Calculations with PET-OMAD-S in UPET 0.3.1 were performed for 20 tellurium vacancies, and the resulting outward shift of the neighbours and defect formation energy are collected in the table below.

| crystal | crystal structure | defect | mean outward shift of neighbours (Å) | defect formation energy (eV) |
|---|---|---|---|---|
| Ge2TeS | Cm | Te vacancy (site 2 of 2), cell of 31 atoms | −0.725 | 1.3 |
| Ge3SnTe4 | Cm | Te vacancy (site 3 of 4), cell of 31 atoms | −0.718 | 1.6 |
| Cd3TeSe2 | Cmc2_1 | Te vacancy, cell of 35 atoms | −0.389 | 2.5 |
| Pb4TeSe3 | Pm-3m | Te vacancy, cell of 31 atoms | −0.176 | 1.5 |
| Ge3TeSeS | P3m1 | Te vacancy, cell of 23 atoms | −0.170 | 1.7 |
| Pb3TeSe2 | Immm | Te vacancy, cell of 29 atoms | −0.145 | 1.8 |
| Cd3Te2Se | C2 | Te vacancy, cell of 23 atoms | −0.143 | 2.1 |
| Pt2TeS | – | Te vacancy, sheet, cell of 35 atoms | −0.129 | 1.1 |
| ZnTe | P6_3mc | Te vacancy (site 1 of 3), cell of 35 atoms | −0.110 | 3.0 |
| Bi5SbTe9 | – | Te vacancy (site 7 of 9), sheet, cell of 29 atoms | −0.103 | 1.3 |
| MgPbTeSe | R3m | Te vacancy, cell of 27 atoms | −0.091 | 1.8 |
| ZnCd2Te2Se | P3m1 | Te vacancy (next to 1 Cd and 3 Zn), cell of 23 atoms | −0.091 | 2.8 |
| La4InTe3 | I4/mmm | Te vacancy (site 1 of 2), cell of 31 atoms | −0.082 | 3.4 |
| BiSbTe3 | – | Te vacancy (next to 2 Bi and 1 Sb), sheet, cell of 19 atoms | −0.073 | 1.3 |
| Pb4TeSeS2 | C2/m | Te vacancy, cell of 31 atoms | −0.041 | 1.9 |
| ScBiTe2Se | – | Te vacancy (next to 1 Bi and 2 Sc), sheet, cell of 19 atoms | −0.012 | 2.0 |
| La2SbTe3 | P4/nmm | Te vacancy (site 3 of 3), cell of 23 atoms | 0.062 | 2.1 |
| MoTeSe | – | Te vacancy (site 2 of 2), sheet, cell of 35 atoms | 0.084 | 1.8 |
| AlAgTe2 | R-3m | Te vacancy, cell of 51 atoms | 0.221 | 1.5 |
| ZrSnTe4 | – | Te vacancy (next to 2 Sn and 1 Zr), sheet, cell of 35 atoms | 0.331 | 0.5 |

The defect formation energy and the outward shift of the neighbours do not appear to be related in any clear way here. The Te vacancy in La4InTe3 is found to have the highest defect formation energy in the table (3.4 eV), while the Te vacancy in ZrSnTe4 has the lowest (0.5 eV). The 3 crystals that contain cadmium have a mean defect formation energy of 2.5 eV, the others one of 1.7 eV.

Only neutral defects were considered, and the pure elements were taken as the source and sink of the exchanged atoms.